**Crystals of space group R32, elastic constants C11**

I calculated the elastic constants C11 of 8 crystals of space group R32 with SevenNet-0, using SevenNet, and collected the results in the table below. The mean atomic mass is not a result of the calculations. It follows directly from each formula.

```
crystal      mean atomic mass (u)  C11 (GPa)
ScAlO3                       24.0     345.83
TiAlO3                       24.6     332.61
MgGeO3                       29.0     291.12
Al2GaInO6                    33.5     323.33
Sr3YSi8                      48.0      75.48
Sr3EuSi8                     53.3      72.95
Ba3Cu3SiGe2                  86.2      59.66
Zr3Mn3Bi2                   107.1     133.26
```

I find the highest elastic constant C11 for ScAlO3 (345.83 GPa) and the lowest elastic constant C11 for Ba3Cu3SiGe2 (59.66 GPa). As a rule, the mean atomic mass is lower where the elastic constant C11 is higher, though not in every case. Against this tendency, the mean atomic mass of Zr3Mn3Bi2 (107.1 u) is higher than that of Sr3EuSi8 (53.3 u), although Zr3Mn3Bi2 has a higher elastic constant C11 (133.26 GPa against 72.95 GPa). The mean elastic constant C11 comes to 323.22 GPa over the 4 crystals that contain oxygen, and to 85.34 GPa over all others.